Results for arsenic-doped crystals: maximum atomic spin moment and gap between filled and empty levels

We calculated the maximum atomic spin moment and gap between filled and empty levels of 11 arsenic-doped crystals with HSE06, using the unnamed code, and collect the results here. Before these calculations, all structures had been relaxed with r2SCAN.

```
crystal,crystal structure,defect,max. spin moment of an atom (μB),gap between filled and empty levels (eV)
SrTiO3,I4/mcm,"As-doped, cell of 40 atoms",0.42,0.0
Li2Se,antifluorite,"As-doped, cell of 48 atoms",0.33,0.0
Cu2ZnSnSe4,I-4,"As-doped, cell of 40 atoms",0.12,0.2
Ga2Ag2Te3S,C2,"As-doped, cell of 32 atoms",0.30,0.5
TiO2,Pnma,"As-doped, cell of 24 atoms",0.43,0.6
CsAgC2,P4_2/mmc,"As-doped, cell of 32 atoms",0.33,0.9
ZnAlNO,Pmc2_1,"As-doped, cell of 32 atoms",0.33,0.9
In2O3,R-3c,"As-doped, cell of 40 atoms",0.39,1.1
Ta2O5,Cmmm,"As-doped, cell of 28 atoms",0.38,1.3
CN,Pnnm,"As-doped, cell of 32 atoms",0.17,1.7
MnCN2,R-3m,"As-doped, cell of 32 atoms",4.46,2.5
```

Across the table, the gap between filled and empty levels does not follow the maximum atomic spin moment in any obvious way. Averaged over the 3 crystals that contain carbon, the maximum atomic spin moment is 1.65 μB. For the rest of the table it is 0.34 μB.